The calculated densities of a set of crystals that contain platinum

Using BLYP+D3(BJ) in VASP, we calculated the densities of 7 crystals that contain platinum, and the results are collected in the table below. The mean atomic mass in the table is not a calculated result, but follows directly from each formula.

| crystal | structure | mean atomic mass (u) | density (g/cm³) |
|---|---|---|---|
| PtS2 | CdI2 type | 86.4 | 8.24 |
| PtSe2 | CdI2 type | 117.7 | 9.73 |
| PtTe | zinc blende | 161.3 | 9.99 |
| LiInPt | P-6m2 | 105.6 | 11.24 |
| FePt | P4/mmm | 125.5 | 15.12 |
| AuPdPt | P3m1 | 166.2 | 17.34 |
| ZnPt3 | Cu3Au type | 162.7 | 18.09 |

A higher mean atomic mass tends to go with a higher density in this table. One pair that breaks the pattern is PtSe2 and LiInPt. Although PtSe2 has a higher mean atomic mass (117.7 u, compared with 105.6 u for LiInPt), its density is lower (9.73 g/cm³, compared with 11.24 g/cm³).

One might expect the crystal with heavier atoms to be denser, but PtSe2 is less dense than LiInPt. Its atoms occupy 20.09 Å³ each, against 15.60 Å³, and since density is mass per volume, that difference decides the matter. Of all the crystals here, ZnPt3 has the highest density, at 18.09 g/cm³, and PtS2 the lowest density, at 8.24 g/cm³.